## Table of maximum atomic spin moments for crystals of space group I4/mmm

For 6 crystals of space group I4/mmm, the table gives maximum atomic spin moments as calculated with MS2 in VASP. The structures were relaxed beforehand with PBE. The mean atomic mass follows directly from each formula.

```
crystal     max. spin moment of an atom (μB)  mean atomic mass (u)
Na2Ti2Sb2O                               0.5                    57
VO2                                      1.1                    28
Fe                                       1.9                    56
CsMn2P2                                  2.1                    61
LaMn2Si2                                 2.1                    61
Dy2TeO2                                  4.7                    97
```

At 4.7 μB, the maximum atomic spin moment of Dy2TeO2 is the largest in the table. At 0.5 μB, that of Na2Ti2Sb2O is the smallest. A larger maximum atomic spin moment tends to go with a higher mean atomic mass. Exceptions exist. For VO2, the maximum atomic spin moment is 1.1 μB and the mean atomic mass 28 u, for Na2Ti2Sb2O they are 0.5 μB and 57 u, so the maximum atomic spin moment of VO2 is larger while its mean atomic mass is lower.